# Crystals that contain oxygen: density and band gap

Using VASP 6.6.1 with PBE, we obtained the density and band gap of 9 crystals that contain oxygen, listed in the table below. The mean atomic mass is not a result of the calculations. It follows directly from the formula.

```
crystal             density (g/cm³)  band gap (eV)  mean atomic mass (u)
TaNbV2O8 (C222)                5.61           0.00                    42
Si3GeO8 (P4/mmm)               4.72           0.84                    24
MgCd3O4 (P3m1)                 5.57           0.19                    53
Y2O3 (R-3m)                    2.84           1.87                    45
La3TiAl2O9 (P-3m1)             6.36           0.00                    44
TaW3O8 (P2/m)                 10.36           0.00                    72
Ru3PbO8 (Cmmm)                 7.52           0.00                    53
Zr2TiSiO8 (Cmm2)               4.80           2.15                    32
WSO6 (P4mm)                    5.11           1.39                    39
```

The density and the band gap tend to move in opposite directions. Where the density is higher, the band gap is mostly smaller. Zr2TiSiO8 and Si3GeO8 go against this tendency. Zr2TiSiO8 has the higher density (4.80 g/cm³ against 4.72 g/cm³), yet its band gap, 2.15 eV, is larger than that of Si3GeO8, 0.84 eV. A similar density does not guarantee a similar band gap. Si3GeO8 and Zr2TiSiO8 have densities of 4.72 g/cm³ and 4.80 g/cm³ but band gaps of 0.84 eV and 2.15 eV.